The table lists mean nearest-neighbour distance and surface energy for 13 films with (001) faces, calculated with SevenNet-0+D3(BJ) in SevenNet.

| crystal | crystal structure | film | mean nearest-neighbour distance (Å) | surface energy (J/m²) |
|---|---|---|---|---|
| MgO(001) | rock salt | 10.4 Å | 2.0976 | 1.312 |
| CsI(001) | rock salt | 7.6 Å | 3.8068 | 0.109 |
| SiO2(001) | C2/c | 10.3 Å | 1.5903 | 2.221 |
| BeO(001) | P4_2/mnm | 12.1 Å | 1.5912 | 2.138 |
| ReTeS(001) | F-43m | 10.2 Å | 2.4603 | 0.647 |
| TiO2(001) | I4_1/amd | 11.8 Å | 1.9434 | 1.336 |
| NaCO2(001) | P2_1/c | 20.8 Å | 1.5293 | 1.504 |
| ZrO2(001) | I4_1/amd | 13.5 Å | 2.0917 | 1.319 |
| RhAsTe(001) | P2_13 | 6.2 Å | 2.4807 | 1.033 |
| ScTaO4(001) | P2/c | 10.3 Å | 1.9386 | 1.550 |
| SnO2(001) | rutile | 8.0 Å | 2.0217 | 2.027 |
| GeO2(001) | rutile | 7.2 Å | 1.8412 | 2.269 |
| CoSi(001) | P2_13 | 8.8 Å | 2.2883 | 2.055 |

In mean nearest-neighbour distance, the table spans from NaCO2(001), at 1.5293 Å, up to CsI(001), at 3.8068 Å. On the whole, surface energy and mean nearest-neighbour distance move in opposite directions here: where the surface energy is higher, the mean nearest-neighbour distance is mostly smaller. The tendency does not hold for CoSi(001) and TiO2(001). Although the surface energy of CoSi(001) is higher (2.055 J/m² compared with 1.336 J/m²), its mean nearest-neighbour distance of 2.2883 Å is larger than the 1.9434 Å of TiO2(001).